### Crystals of space group P-3m1: mean nearest-neighbour distance and net spin moment per atom

For 10 crystals of space group P-3m1, the table gives the mean nearest-neighbour distance and net spin moment per atom calculated with rVV10 in VASP 6.6.1.

| crystal | mean nearest-neighbour distance (Å) | net moment per atom (μB) |
|---|---|---|
| CrGa2S4 | 2.3517 | 0.49 |
| V3Se2S4 | 2.4068 | 0.24 |
| HfVS4 | 2.4848 | 0.17 |
| FeCo2 | 2.4936 | 1.91 |
| VSnS4 | 2.5085 | 0.17 |
| HfVSe2S2 | 2.5594 | 0.19 |
| ReSnSe2S2 | 2.5971 | 0.15 |
| FePd2 | 2.6541 | 1.21 |
| FePt2 | 2.6721 | 1.22 |
| VCrTe4 | 2.7375 | 0.61 |

Mean nearest-neighbour distance shows no clear dependence on net spin moment per atom here. Of all entries, FeCo2 has the largest net spin moment per atom, at 1.91 μB, and ReSnSe2S2 the smallest, at 0.15 μB.